Calculated formation energy, maximum atomic spin moment and band gap on the k-point mesh of crystals of space group Cmcm

We calculated the formation energy, maximum atomic spin moment and band gap on the k-point mesh of 8 crystals of space group Cmcm. The method was PBE+U, and the program was VASP. The results are in the table. A gap below 0.1 eV counts as zero. No calculation was needed for the mean atomic mass. The formula fixed it.

```json
[
  {"crystal": "V2AlO5", "formation energy (eV/atom)": -2.757, "max. spin moment of an atom (μB)": 1.53, "gap on the k-point mesh (eV)": 0.40, "mean atomic mass (u)": 26.11},
  {"crystal": "VCuGeO4", "formation energy (eV/atom)": -1.870, "max. spin moment of an atom (μB)": 1.94, "gap on the k-point mesh (eV)": 0.77, "mean atomic mass (u)": 35.87},
  {"crystal": "EuCd4Pd", "formation energy (eV/atom)": -0.338, "max. spin moment of an atom (μB)": 6.75, "gap on the k-point mesh (eV)": 0.00, "mean atomic mass (u)": 118.00},
  {"crystal": "EuIn2IrSn2", "formation energy (eV/atom)": -0.421, "max. spin moment of an atom (μB)": 6.74, "gap on the k-point mesh (eV)": 0.00, "mean atomic mass (u)": 135.21},
  {"crystal": "Rb2KMn2O4", "formation energy (eV/atom)": -1.726, "max. spin moment of an atom (μB)": 3.67, "gap on the k-point mesh (eV)": 0.00, "mean atomic mass (u)": 42.66},
  {"crystal": "KZrMnF7", "formation energy (eV/atom)": -3.619, "max. spin moment of an atom (μB)": 4.69, "gap on the k-point mesh (eV)": 4.63, "mean atomic mass (u)": 31.82},
  {"crystal": "K3CoNiO4", "formation energy (eV/atom)": -1.439, "max. spin moment of an atom (μB)": 1.79, "gap on the k-point mesh (eV)": 1.98, "mean atomic mass (u)": 33.21},
  {"crystal": "Cs3Fe2O4", "formation energy (eV/atom)": -1.541, "max. spin moment of an atom (μB)": 3.72, "gap on the k-point mesh (eV)": 0.82, "mean atomic mass (u)": 63.82}
]
```

We saw a tendency in the table. Where the mean atomic mass was higher, the formation energy was mostly higher too. Compare Rb2KMn2O4 with K3CoNiO4. The mean atomic mass of Rb2KMn2O4 was 42.66 u, that of K3CoNiO4 was 33.21 u. The formation energy came to -1.726 eV/atom and -1.439 eV/atom. So the formation energy of Rb2KMn2O4 was lower, against the tendency. Of all the crystals, EuCd4Pd reached the highest formation energy: -0.338 eV/atom. KZrMnF7 had the lowest formation energy: -3.619 eV/atom.